We calculated the surface energy and work function of 11 films with (11-20) faces that contain tin. The method was PBEsol, and the program was GPAW 26.7.0. The results are in the table.

| crystal | crystal structure | film | surface energy (J/m²) | work function (eV) |
|---|---|---|---|---|
| AlAuSn2(11-20) | P-3m1 | 9.0 Å | 0.624 | 4.31 |
| CdSnAs2(11-20) | R-3m | 8.0 Å | 0.596 | 4.69 |
| CuAuSnBi(11-20) | P3m1 | 4.4 Å | 0.633 | 4.39 |
| BaSn5(11-20) | P6/mmm | 10.7 Å | 0.467 | 3.86 |
| Ag2PdSn(11-20) | P3m1 | 9.2 Å | 0.780 | 4.38 |
| Hf2CoAuSn2(11-20) | R3m | 8.8 Å | 1.944 | 4.38 |
| AlAu2Sn(11-20) | P-6m2 | 4.1 Å | 0.736 | 4.58 |
| Sn2SbBr(11-20) | P-6m2 | 6.4 Å | 0.396 | 4.67 |
| Ge2Sn3C(11-20) | P3m1 | 6.1 Å | 0.413 | 4.47 |
| InAu2SnBi2(11-20) | R3m | 7.1 Å | 0.526 | 4.30 |
| InNiAuSn(11-20) | P3m1 | 4.1 Å | 1.063 | 4.34 |

The largest work function belonged to CdSnAs2(11-20). It came to 4.69 eV. The smallest belonged to BaSn5(11-20), at 3.86 eV. We looked for a link between surface energy and work function. The table showed none that was clear.